Calculated effective hole mass, effective electron mass and band gap for crystals that contain selenium

We calculated the effective hole mass, effective electron mass and band gap of 6 crystals that contain selenium with LDA. The calculations were run in VASP 6.6.1, and the results are collected in the table below. All structures were first relaxed with rev-vdW-DF2. Only then were the listed properties calculated, with a different method. The mean atomic mass is not a result of the calculations. It follows directly from the chemical formula.

```
crystal     structure  hole mass (mₑ)  mean atomic mass (u)  electron mass (mₑ)  band gap (eV)
W3MoTeSe7        P3m1             1.4                 110.7                 0.5           0.69
MoTeSe             Cm             1.6                 100.8                 0.6           0.55
Ge2SbSe2I3       Cmcm             1.5                 100.7                 0.3           0.42
Ge4Te2SeS      P2_1/m             0.1                  82.1                 0.2           0.32
CdPSe3            R-3             0.9                  76.1                 0.2           0.95
Ge2SeS         Pmn2_1             0.3                  64.1                 0.3           0.69
```

The effective hole mass ranges from 0.1 mₑ for Ge4Te2SeS to 1.6 mₑ for MoTeSe. As a rule, crystals with a larger effective electron mass also have a larger effective hole mass, though the tendency is not strict.

Compare W3MoTeSe7 with Ge2SbSe2I3: the effective electron mass of W3MoTeSe7 is larger (0.5 mₑ against 0.3 mₑ), while its effective hole mass is smaller (1.4 mₑ against 1.5 mₑ). This runs against the tendency. Of the crystals listed, 3 contain germanium. Their mean effective hole mass is 0.6 mₑ, while that of the others is 1.3 mₑ.